# Table of elastic constant C12, elastic constant C44, minimum direct gap and longitudinal speed of sound for crystals that contain magnesium

For 7 crystals that contain magnesium, elastic constant C12, elastic constant C44, minimum direct gap and longitudinal speed of sound were calculated with PBE+D3(BJ) using VASP 6.6.1. The results are listed below.

| crystal | structure | C12 (GPa) | C44 (GPa) | minimum direct gap (eV) | longitudinal speed of sound (km/s) |
|---|---|---|---|---|---|
| CaMgHN | I4_1md | 39.37 | 56 | 1.682 | 7.72 |
| KMgF3 | cubic perovskite | 40.51 | 47 | 7.501 | 6.62 |
| NaMgF3 | cubic perovskite | 34.88 | 37 | 6.514 | 6.85 |
| MgAgF3 | cubic perovskite | 51.25 | 34 | 2.688 | 5.19 |
| LiMgF3 | cubic perovskite | 32.69 | 31 | 6.451 | 7.27 |
| Mg2AsBr | R3m | 38.24 | 8 | 0.160 | 3.80 |
| Mg2AsI | R3m | 33.47 | 6 | 0.815 | 3.42 |

The highest longitudinal speed of sound in the table belongs to CaMgHN at 7.72 km/s, the lowest to Mg2AsI at 3.42 km/s. The table shows a tendency for longitudinal speed of sound to be higher where elastic constant C44 is higher. KMgF3 and LiMgF3 do not fit this pattern. Elastic constant C44 is higher for KMgF3 (47 GPa against 31 GPa), while its longitudinal speed of sound is lower (6.62 km/s against 7.27 km/s). Of the crystals, 4 contain fluorine. Their longitudinal speed of sound averages 6.48 km/s, against 4.98 km/s for the remainder.